The table below lists the elastic constant C44, Young's modulus and elastic constant C12 of 10 crystals that contain gallium, as calculated with SevenNet-l3i5 in SevenNet 0.13.0.

| crystal | structure | C44 (GPa) | Young's modulus (GPa) | C12 (GPa) |
|---|---|---|---|---|
| Lu3GaInN5 | R3m | 77.75 | 214.2 | 153.41 |
| LuGaO3 | P6_3cm | 104.10 | 204.8 | 110.86 |
| Mn3Ga | Pm-3n | 67.34 | 193.6 | 168.34 |
| Sc3GaO6 | R-3 | 60.32 | 181.6 | 130.76 |
| GaPt3 | Cu3Au type | 68.08 | 167.0 | 182.40 |
| Ga2CO | R3m | 53.00 | 151.9 | 138.89 |
| YAl2GaN4 | P-42m | 61.05 | 141.9 | 126.27 |
| AlGaCu | half-Heusler | 27.11 | 65.8 | 76.61 |
| GaInAsN | P3m1 | 17.58 | 65.0 | 55.12 |
| Y2GaN3 | P3m1 | 39.07 | 54.1 | 86.52 |

At one end of the range lies Lu3GaInN5, whose Young's modulus of 214.2 GPa is the highest in the table. At the other end lies Y2GaN3, with 54.1 GPa. A tendency can be seen in the table: where the elastic constant C44 is higher, the Young's modulus is usually higher too. Exceptions do occur. For LuGaO3, an elastic constant C44 of 104.10 GPa is found together with a Young's modulus of 204.8 GPa, and for Lu3GaInN5, an elastic constant C44 of 77.75 GPa together with a Young's modulus of 214.2 GPa. Thus LuGaO3 has the higher elastic constant C44, but its Young's modulus is lower.